**Overview of electron affinity, mean nearest-neighbour distance and minimum direct gap in films that contain gallium**

This table collects calculated electron affinity, mean nearest-neighbour distance and minimum direct gap for 11 films that contain gallium, obtained with PBE in VASP.

| crystal | crystal structure | film | electron affinity (eV) | mean nearest-neighbour distance (Å) | minimum direct gap (eV) |
|---|---|---|---|---|---|
| Ga2PN(11-20) | P3m1 | 5.3 Å | 4.4 | 2.024 | 1.2 |
| Ga4CdAs4Se(11-20) | R3m | 6.2 Å | 4.5 | 2.482 | 0.8 |
| GaP(11-20) | wurtzite | 7.8 Å | 3.8 | 2.342 | 2.0 |
| Ga2In3As4P(100) | Imm2 | 4.2 Å | 3.9 | 2.501 | 1.2 |
| GaInN2(11-20) | P3m1 | 5.1 Å | 4.7 | 1.960 | 0.6 |
| Ga2In3As5(010) | Cm | 8.5 Å | 4.0 | 2.537 | 0.9 |
| AlGaO3(001) | C2/m | 11.2 Å | 5.6 | 1.837 | 1.5 |
| GaSb(10-10) | wurtzite | 3.8 Å | 3.8 | 2.661 | 1.5 |
| GaInS3(10-10) | R32 | 7.4 Å | 4.9 | 2.380 | 1.4 |
| Ga2InN3(010) | Imm2 | 15.0 Å | 5.0 | 1.976 | 0.8 |
| CaGa2Sb2(11-20) | R-3m | 4.4 Å | 3.4 | 2.682 | 1.0 |

The largest mean nearest-neighbour distance in the table belongs to CaGa2Sb2(11-20) (2.682 Å), the smallest to AlGaO3(001) (1.837 Å). In this table, the electron affinity tends to fall as the mean nearest-neighbour distance rises. Against this tendency, Ga2In3As5(010) combines a larger mean nearest-neighbour distance than GaP(11-20) (2.537 Å against 2.342 Å) with an electron affinity that is larger (4.0 eV against 3.8 eV). Another counterexample is found in GaInS3(10-10) and Ga2PN(11-20). With 2.380 Å, GaInS3(10-10) has a larger mean nearest-neighbour distance than Ga2PN(11-20) with 2.024 Å, while its electron affinity (4.9 eV) is larger than that of Ga2PN(11-20) (4.4 eV).